For 12 crystals of space group P3m1 that contain phosphorus, we calculated the lattice parameter a and band gap with PBEsol+D3(BJ), using GPAW, and collect the results here. No calculation is needed for the mean atomic mass, which the formula fixes. Band gaps calculated with PBEsol+D3(BJ) are usually smaller than measured ones.

| crystal | a (Å) | mean atomic mass (u) | band gap (eV) |
|---|---|---|---|
| Ga3BiSbP | 4.1748 | 95.1 | 0.00 |
| ZnGeAsP | 3.8638 | 61.0 | 0.00 |
| In2BAsP2 | 3.8363 | 62.9 | 0.00 |
| Hg2PI | 4.3032 | 139.8 | 0.00 |
| AlIn2Sb2P | 4.3183 | 88.5 | 0.00 |
| In3AsP2 | 4.1585 | 80.2 | 0.32 |
| AlIn2AsP2 | 4.0643 | 65.6 | 0.78 |
| B3AsP2 | 3.2361 | 28.2 | 0.93 |
| Al2InP3 | 3.9297 | 43.6 | 1.10 |
| Al3AsP2 | 3.8888 | 36.3 | 1.17 |
| Ga3AsP2 | 3.8927 | 57.7 | 1.26 |
| Al2GaP3 | 3.8447 | 36.1 | 1.39 |

The largest lattice parameter a in the table belongs to AlIn2Sb2P (4.3183 Å), the smallest to B3AsP2 (3.2361 Å). Looking across the table, mean atomic mass and lattice parameter a mostly move together, a higher mean atomic mass usually meaning a larger lattice parameter a. In2BAsP2 runs against this trend: its mean atomic mass is higher than that of Al2InP3 (62.9 u against 43.6 u), yet its lattice parameter a, at 3.8363 Å, is smaller than the 3.9297 Å of Al2InP3.